# Overview of volume per atom and density in crystals that contain selenium

The table lists the volume per atom and density of 9 crystals that contain selenium, calculated with PBE in the unnamed plane-wave code. No calculation is needed for the mean atomic mass, which is fixed by the formula.

```
crystal	structure	volume per atom (Å³)	density (g/cm³)	mean atomic mass (u)
Cd3Se2S	P6_3mc	28.5	5.12	88
PtSe2	P6/mmm	18.6	10.48	118
PbSe	I4_1md	30.2	7.86	143
Mg3Cd2Se5	R-3m	22.0	5.22	69
MgCd2Se3	P6_3mc	28.8	4.67	81
PbSe	wurtzite	36.8	6.46	143
SnSe2	I-42d	34.4	4.45	92
SiSeF2	P4/mmm	15.2	3.98	36
Na3HSe	Pm-3m	18.8	2.62	30
```

- As a rule, the mean atomic mass rises as the volume per atom rises, although individual crystals deviate.
- MgCd2Se3 is an exception to this: its volume per atom is larger than that of PtSe2 (28.8 Å³ against 18.6 Å³), yet its mean atomic mass is lower (81 u against 118 u).
- PbSe (wurtzite) shows the largest volume per atom in the table (36.8 Å³). The smallest volume per atom belongs to SiSeF2 (15.2 Å³).